**Crystals of space group Pnma: volume per atom and density**

We consider here 15 crystals of space group Pnma, whose volume per atom and density were computed with MACE-MPA-0 in MACE 0.3.16 and are listed in the table that follows. The mean atomic mass requires no calculation, being determined by the composition.

| crystal | mean atomic mass (u) | volume per atom (Å³) | density (g/cm³) |
|---|---|---|---|
| MgSiO3 | 20.1 | 8.442 | 3.95 |
| MnO2 | 29.0 | 10.713 | 4.49 |
| YbH2 | 58.4 | 11.269 | 8.60 |
| MgSO4 | 20.1 | 11.724 | 2.84 |
| NdGaO3 | 52.4 | 11.964 | 7.27 |
| ZnSO4 | 26.9 | 12.120 | 3.69 |
| MgNi2P | 43.2 | 12.953 | 5.53 |
| GaPbBO4 | 50.2 | 12.977 | 6.43 |
| Ru2Si | 76.7 | 13.145 | 9.69 |
| SrH2 | 29.9 | 15.179 | 3.27 |
| VAs | 62.9 | 15.198 | 6.88 |
| GaAu | 133.3 | 18.633 | 11.88 |
| CuPSe | 57.8 | 19.690 | 4.88 |
| TaCuS3 | 68.1 | 20.636 | 5.48 |
| NaCdSb | 85.7 | 27.467 | 5.18 |

The mean atomic mass and the density broadly rise together: where the one is higher, the other is usually higher as well. Compare NaCdSb with NdGaO3: the mean atomic mass is higher for NaCdSb (85.7 u, against 52.4 u), whereas the density is lower (5.18 g/cm³, against 7.27 g/cm³). The atoms of NaCdSb take up more room than those of NdGaO3, at 27.467 Å³ per atom against 11.964 Å³. That is why NaCdSb is the less dense of the two, even though its atoms are heavier on average. Although the mean atomic mass of YbH2, 58.4 u, is close to that of CuPSe, 57.8 u, their densities differ markedly, at 8.60 g/cm³ and 4.88 g/cm³.